## Gap between filled and empty levels and change in volume per atom for point defects in crystals that contain oxygen

The table lists 15 point defects in crystals that contain oxygen with their gap between filled and empty levels and change in volume per atom, calculated with r2SCAN+rVV10 in the unnamed plane-wave code.

```
crystal     crystal structure                      defect  gap between filled and empty levels (eV)  change in volume (%)
Ca2SiO4                I4/mmm   S-doped, cell of 35 atoms                                       4.2                   6.0
MgAl2O4                  Cmcm                     6.25% S                                       4.8                   7.4
MoO3                   P2_1/m                    12.5% Bi                                       1.2                   1.4
ZnAl2O4                spinel  Se-doped, cell of 56 atoms                                       0.0                   2.1
Al2GaInO6                  R3  Sn-doped, cell of 40 atoms                                       0.0                   3.8
PbO2                     Pa-3  Sn-doped, cell of 48 atoms                                       0.0                  -1.0
LuScAl2O6               P-3m1  Cl-doped, cell of 30 atoms                                       0.0                   4.3
BaSr2Ti3O9              P-3m1  Sc-doped, cell of 30 atoms                                       0.0                   2.6
InGaZnO4                  R3m  Co-doped, cell of 28 atoms                                       1.6                  -3.5
GaBO3                    R-3c  Si-doped, cell of 40 atoms                                       0.0                   3.4
PbTiO3                   P4mm  Mn-doped, cell of 40 atoms                                       1.5                  -2.1
BaLa2PdO5              P4/mbm  In-doped, cell of 36 atoms                                       0.7                   2.1
ZnGa2O4                spinel  Co-doped, cell of 28 atoms                                       2.3                  -1.2
Ba3HfTi2O9               Pmm2  Sr-doped, cell of 30 atoms                                       2.6                  -1.3
AlGa3O6                    R3  Sn-doped, cell of 40 atoms                                       0.0                   2.8
```

No clear relation between the gap between filled and empty levels and the change in volume per atom is seen in this table.